# Screening of crystals of space group P-3m1 that contain sulfur by band gaps

This table brings together the band gaps of 11 crystals of space group P-3m1 that contain sulfur. The numbers come from calculations with LDA in Elk. The crystal structures were relaxed beforehand with rev-vdW-DF2. One column, the mean atomic mass, is simply worked out from the formula rather than calculated.

```
crystal   mean atomic mass (u)  band gap (eV)
Ge2Sb2S5                    61          0.317
ZrPtS4                      69          0.293
HfSeS                       97          0.457
VSn2S6                      53          0.000
HfWTe3S                    130          0.000
NbWS4                       67          0.000
MoSnS4                      57          0.000
SnSeS                       77          0.606
PtSnS4                      74          0.483
ZrSeS                       67          0.387
WMoTe3S                    116          0.000
```

Splitting the table helps here: crystals that contain selenium (3 of them) average 0.483 eV in band gap, the remaining ones 0.137 eV. In this table, the mean atomic mass and the band gap show no clear relation to each other.